Calculated volume per atom, density and formation energy of crystals of space group C2 that contain nitrogen

Using PET-MAD-S 1.6 in UPET 0.3.1, we calculated the volume per atom, density and formation energy of 12 crystals of space group C2 that contain nitrogen, and the results are collected in the table below. The mean atomic mass is given by the formula of each crystal, not by the calculations.

```
crystal       volume per atom (Å³)  mean atomic mass (u)  density (g/cm³)  formation energy (eV/atom)
Nb4As3N                       16.0                    76              7.9                       −0.63
Hf3Si3N8                      11.6                    52              7.5                       −1.41
ZrSi2Ge3N8                    11.2                    34              5.1                       −0.68
HfNbN2                        11.3                    75             11.0                       −1.57
In4AgAu3I4N4                  24.3                   108              7.4                        0.10
ScAl2In3N6                    10.9                    44              6.7                       −0.69
YScN2                         13.1                    40              5.1                       −2.05
Si2Ge3PbN8                    11.5                    42              6.1                       −0.22
NaLi2AgH8N4                    9.8                    13              2.2                       −0.34
Ta2Nb2PN3                     12.2                    78             10.6                       −0.99
CuAsN2                        11.4                    42              6.0                        0.50
Cu2NCl                        14.3                    44              5.1                        0.24
```

On the whole, crystals with a higher mean atomic mass also have a higher density, though the rule is not strict. The comparison of In4AgAu3I4N4 with HfNbN2 goes against the trend. With 108 u to 75 u, In4AgAu3I4N4 has the higher mean atomic mass, but with 7.4 g/cm³ to 11.0 g/cm³, its density is the lower of the two. Although its atoms are heavier, In4AgAu3I4N4 is less dense than HfNbN2. This comes down entirely to space: each atom in In4AgAu3I4N4 occupies 24.3 Å³, compared with 11.3 Å³ in HfNbN2. Another pair that goes against the trend is Cu2NCl and Si2Ge3PbN8. Although Cu2NCl has a higher mean atomic mass (44 u, against 42 u for Si2Ge3PbN8), its density is lower: 5.1 g/cm³ as opposed to 6.1 g/cm³. Because density is the mean atomic mass divided by the volume per atom, a looser packing can cancel out heavier atoms. That is what happens with Cu2NCl: its volume per atom is 14.3 Å³, against 11.5 Å³ for Si2Ge3PbN8, so it is the less dense crystal. No crystal in the table has a density above that of HfNbN2, which comes to 11.0 g/cm³, and none falls below that of NaLi2AgH8N4, at 2.2 g/cm³.